### Crystals that contain platinum: mean nearest-neighbour distance and density

What follows is a table of 15 crystals that contain platinum. The mean nearest-neighbour distance and density in it were calculated at the MACE-MPA-0 level with MACE 0.3.16. Unlike the other columns, the mean atomic mass is simply worked out from the formula.

```
crystal             mean nearest-neighbour distance (Å)  density (g/cm³)  mean atomic mass (u)
MnPdPt2 (P4mm)                                    2.732             15.0                 137.9
PrInPt4 (F-43m)                                   2.879             14.9                 172.7
ZnPt (R-3m)                                       2.661             14.4                 130.2
NbPt (CsCl type)                                  2.829             13.7                 144.0
Ni2Pt (I4/mmm)                                    2.533             13.7                 104.2
Pt2SiGe (P4mm)                                    2.477             13.3                 122.7
Fe5Ni4Pt3 (Pm)                                    2.592             11.9                  91.6
LiPt2Sn (P6_3/mmc)                                2.719             11.8                 129.0
Fe2CoPt (P2/m)                                    2.609             11.7                  91.4
CoPtIr2Si4 (Pm)                                   2.377             11.1                  93.8
Mn6PtRuN2 (P4/mmm)                                2.063              9.7                  65.4
PtRu3Si3Ge (Pm)                                   2.446              9.4                  81.9
Cu5Pt (R-3m)                                      2.430              9.1                  85.5
Co2PtRu2Si10 (R3m)                                2.369              6.1                  53.1
Al5Pt (P4/mmm)                                    2.771              5.7                  55.0
```

If you sort by mean nearest-neighbour distance, PrInPt4 comes out on top with 2.879 Å and Mn6PtRuN2 at the bottom with 2.063 Å. Looking down the columns, crystals with a larger mean nearest-neighbour distance usually also show a higher mean atomic mass. For Al5Pt and Pt2SiGe, the mean nearest-neighbour distance is 2.771 Å and 2.477 Å, and the mean atomic mass is 55.0 u and 122.7 u. Here the crystal with the larger mean nearest-neighbour distance has the lower mean atomic mass, against the tendency.